Using PBE0@PBE in GPAW 26.7.0, I worked out the minimum direct gaps for 8 crystals that contain arsenic, and these calculated values make up the table below. Before these calculations, the structures were relaxed using a different method, PBE. The mean atomic mass in the table is not a calculated result, as it follows directly from the chemical formula.

```json
[
  {"crystal": "Al4AsP3", "structure": "Cm", "minimum direct gap (eV)": 3.088, "mean atomic mass (u)": 34},
  {"crystal": "Ga2B3As2N3", "structure": "Cm", "minimum direct gap (eV)": 2.408, "mean atomic mass (u)": 36},
  {"crystal": "Ga4AsP3", "structure": "Amm2", "minimum direct gap (eV)": 2.622, "mean atomic mass (u)": 56},
  {"crystal": "NaHgAsS3", "structure": "Cc", "minimum direct gap (eV)": 3.406, "mean atomic mass (u)": 66},
  {"crystal": "AlGa4As5", "structure": "I-4", "minimum direct gap (eV)": 1.741, "mean atomic mass (u)": 68},
  {"crystal": "GaInAsP", "structure": "P3m1", "minimum direct gap (eV)": 1.362, "mean atomic mass (u)": 73},
  {"crystal": "AlInAs2", "structure": "P-4m2", "minimum direct gap (eV)": 1.781, "mean atomic mass (u)": 73},
  {"crystal": "K2Sn2SbAs", "structure": "P3m1", "minimum direct gap (eV)": 0.877, "mean atomic mass (u)": 85}
]
```

Broadly speaking, the mean atomic mass falls as the minimum direct gap rises, though there are some exceptions. One exception concerns NaHgAsS3 and Ga2B3As2N3. The minimum direct gap is larger for NaHgAsS3 (3.406 eV) than for Ga2B3As2N3 (2.408 eV), while the mean atomic mass of NaHgAsS3, at 66 u, is higher than that of Ga2B3As2N3, at 36 u. It should be remembered that these calculations cannot tell us whether every one of these crystals can be made. Some are known only on paper.